Crystals of four elements: computed band gap, volume per atom and formation energy

For 6 crystals of four elements, the band gap, volume per atom and formation energy were calculated with PBE+D3(BJ) using the unnamed plane-wave code. The values are given below.

```
crystal           band gap (eV)  volume per atom (Å³)  formation energy (eV/atom)
NaTi2HO5 (Cm)               0.2                11.379                     −2.4373
VWSe2S2 (P3m1)              0.0                18.243                     −0.8024
MgTiP2S6 (C2)               0.0                19.544                     −0.8085
Nb2W2Se7S (P3m1)            0.0                20.166                     −0.7342
Hf2Sn2Se7S (Cm)             0.5                24.972                     −0.8822
YAgI2F2 (R3m)               1.0                26.701                     −2.0936
```

Where a crystal has a higher formation energy than another, its band gap is in most cases smaller. An exception is found for Hf2Sn2Se7S and NaTi2HO5: Hf2Sn2Se7S has the higher formation energy of the two (−0.8822 eV/atom against −2.4373 eV/atom), yet its band gap is larger (0.5 eV against 0.2 eV).

Calculations of this kind do not show whether all of these crystals can actually be made, and some of them exist only on paper.